**Calculated band gap, electron affinity and ionisation energy for films that contain selenium**

Let's look at 8 films that contain selenium. We use VASP with BEEF-vdW to calculate their band gap, electron affinity and ionisation energy, and the table sums them up. The structures we start from come out of an earlier relaxation with HSE06, not with the method used here.

```
crystal	crystal structure	film	band gap (eV)	electron affinity (eV)	ionisation energy (eV)
Ba2HfSe4(100)	I4/mmm	12.8 Å	0.778	3.881	4.659
SnPb4TeSe4(010)	R3m	8.7 Å	0.943	3.791	4.734
Zn4CdTe4Se(100)	Imm2	8.6 Å	1.659	3.916	5.574
Mg2Cd3Te3Se2(010)	Cm	8.9 Å	1.842	4.002	5.843
SrAlGaSe4(101)	P4/nbm	7.2 Å	1.963	3.949	5.911
InHgPSe(11-20)	R3m	6.3 Å	1.038	4.579	5.617
Pb2TeSe(010)	C2/m	11.1 Å	0.292	4.459	4.750
Sr5TeSe4(001)	I4/m	12.6 Å	2.317	2.479	4.795
```

The band gap runs from 0.292 eV for Pb2TeSe(010) up to 2.317 eV for Sr5TeSe4(001). Ionisation energy and band gap tend to move together here: a higher ionisation energy usually comes with a larger band gap. One exception shows up with Mg2Cd3Te3Se2(010) and Sr5TeSe4(001): Mg2Cd3Te3Se2(010) has the higher ionisation energy (5.843 eV against 4.795 eV), and still its band gap is smaller, 1.842 eV against 2.317 eV.